**Crystals of space group Pm compared by maximum zone-centre phonon frequency without LO shift and minimum optical phonon frequency**

For each of 19 crystals of space group Pm the table gives maximum zone-centre phonon frequency without LO shift and minimum optical phonon frequency from PET-OMat-S calculations run in UPET.

```
crystal,"max. phonon at Γ, no LO shift (cm⁻¹)",min. optical phonon at Γ (cm⁻¹)
Au3Pd3Sn2,179.14,26
YAlN2,676.20,-164
CrWMo6N8,636.45,89
Si3Ge3P8,511.42,-137
ZrSi5Ge3C3,811.58,-47
ZrSi5N8,1068.96,46
Ga3In4BN8,943.90,-445
Ni2Ir2Si3Ge,407.33,96
Y4Ga3BN8,1606.65,30
Mg2ZnCdSe4,297.20,44
Nb3Co3Si2GeSn,480.91,86
In2CuAg3Sn2,149.96,38
Ti2NbMoO8,766.53,-106
Pd3PtGe4,229.40,69
Hf2SiSnO8,839.70,-139
Ce2Br3Cl3,200.97,66
Al4B4P3N5,1012.43,89
Fe2CoPdB4,763.46,146
Ti2PtIrSi4,464.36,59
```

A plot of maximum zone-centre phonon frequency without LO shift against minimum optical phonon frequency for these crystals would show scatter rather than a trend. No crystal in the table exceeds Fe2CoPdB4 in minimum optical phonon frequency (146 cm⁻¹), and none falls below Ga3In4BN8 (-445 cm⁻¹). A negative frequency in this table stands for an imaginary frequency, so the structure is not stable in this form.